Formation energy and volume per atom of crystals that contain aluminium

Here are the formation energy and volume per atom I got for 9 crystals that contain aluminium. All values were calculated in VASP with PBEsol.

```
crystal,formation energy (eV/atom),volume per atom (Å³)
CaHfAl5Sb5 (Cm),-0.163,22.7
AlBSbP (I2_12_12_1),0.056,19.0
TiAl12 (Im-3),-0.074,16.8
TiNbAl2 (Cmmm),-0.366,16.1
Al4CuAu (Cccm),-0.220,15.8
Al10Ni3PtRh (Pm),-0.503,15.8
Al4Co2Ni (Cm),-0.463,12.1
Al2Ga3SbN6 (P3m1),-0.627,11.9
Al4O5 (Cmcm),-2.652,10.3
```

In terms of volume per atom, CaHfAl5Sb5 was at the top with 22.7 Å³ and Al4O5 at the bottom with 10.3 Å³. Crystals with a larger volume per atom mostly had a higher formation energy as well. CaHfAl5Sb5 and AlBSbP did not fit this. The volume per atom of CaHfAl5Sb5 was larger (22.7 Å³ against 19.0 Å³), but its formation energy was lower, -0.163 eV/atom against 0.056 eV/atom. For the 3 crystals that contain antimony, the volume per atom averaged 17.9 Å³, compared with 14.5 Å³ for the remaining ones.